**Table of band gap and effective hole mass for crystals that contain carbon**

This table reports the band gap and effective hole mass of 18 crystals that contain carbon, calculated with PBE using CP2K 2026.2. Prior to computing the properties, each structure was relaxed with PBEsol. As for the mean atomic mass, it is fixed by the formula and does not depend on the calculations.

```
crystal         structure  mean atomic mass (u)  band gap (eV)  hole mass (mₑ)
GeSiC2               P3m1                    31           2.18             0.5
HfSiC2             P6_3mc                    58           1.07             1.2
Si3CO8                 C2                    19           6.35             2.1
LiAg3C2O6              P1                    38           0.98             1.2
VAlC2                 R3m                    25           0.84             1.3
HfC5N8                I-4                    25           1.10             3.0
ZnCO3                R-3c                    25           3.69             1.7
Si6SnC7               R3m                    27           0.77             0.6
Al5C3N             P6_3mc                    21           0.87             0.9
SiCO4                P6_3                    17           6.14             1.6
Na6Mn2AsPC2O14         Pm                    23           1.71             3.0
CdCO3                R-3c                    34           2.90             1.7
SiGe2CN4O2             P1                    27           3.69             1.6
Si7SnC8               R3m                    26           0.73             0.6
TiSiC2                R3m                    25           1.31             1.4
Ga5C3N             P6_3mc                    44           0.35             0.4
Sr2Li2TeC          Pmn2_1                    55           0.71             0.4
TaGaC2             P6_3mc                    69           0.59             0.9
```

On average, crystals that contain oxygen (7 of them) show an effective hole mass of 1.8 mₑ, and the others one of 1.0 mₑ. Moving to entries with a larger band gap, one usually finds that the effective hole mass is larger as well. One deviation concerns GeSiC2 and VAlC2, where the band gap is larger for GeSiC2 (2.18 eV, compared with 0.84 eV for VAlC2) but the effective hole mass of GeSiC2 (0.5 mₑ) is smaller than that of VAlC2 (1.3 mₑ). SiCO4 and HfC5N8 provide a further exception: with 6.14 eV, the band gap of SiCO4 is larger than the 1.10 eV of HfC5N8, while the effective hole mass of SiCO4, at 1.6 mₑ, is smaller than that of HfC5N8 (3.0 mₑ). With PBE, calculated band gaps are usually smaller than the measured values.